## Point defects in crystals that contain aluminium: calculated maximum gap near the Fermi level and maximum shift of a host atom

Below are maximum gap near the Fermi level and maximum shift of a host atom of 12 point defects in crystals that contain aluminium. They come from r2SCAN+D3(BJ)-ATM calculations run in the unnamed plane-wave code.

| crystal | crystal structure | defect | max. gap near the Fermi level (eV) | max. shift of a host atom (Å) |
|---|---|---|---|---|
| AlIn3P4 | P-43m | Al-on-In antisite, cell of 32 atoms | 1.8 | 0.14 |
| AlP | wurtzite | P-on-Al antisite, cell of 48 atoms | 1.2 | 0.05 |
| ScAl3O6 | R3 | O vacancy (site 2 of 2), cell of 39 atoms | 2.9 | 0.13 |
| AlGaInSb3 | Imm2 | Ga-on-In antisite, cell of 30 atoms | 0.6 | 0.14 |
| Al2O3 | R3m | O vacancy (site 1 of 3), cell of 34 atoms | 4.0 | 0.12 |
| GaAlN2 | Cm | Ga interstitial, cell of 49 atoms | 1.3 | 0.91 |
| AlGa2InO6 | R3 | In-on-Al antisite, cell of 40 atoms | 3.4 | 0.23 |
| AlIn5As6 | Cm | Al interstitial, cell of 37 atoms | 0.2 | 0.13 |
| Al2InP3 | P3m1 | P vacancy (next to 1 Al and 3 In), −2.4% biaxial strain in the (0001) plane, cell of 23 atoms | 0.7 | 0.37 |
| AlN | wurtzite | N vacancy, cell of 35 atoms | 3.0 | 0.05 |
| ScZnAlO4 | R3m | O vacancy (next to 3 Sc and 1 Zn), −3% biaxial strain in the (0001) plane, cell of 27 atoms | 2.5 | 0.40 |
| Al3Ga2InN6 | Pm | N-on-Al antisite (site 3 of 3), cell of 24 atoms | 1.1 | 0.25 |

The maximum shift of a host atom and the maximum gap near the Fermi level show no clear relation in this table. The mean maximum shift of a host atom is 0.40 Å among the 3 crystals that contain nitrogen. It is 0.19 Å among the others.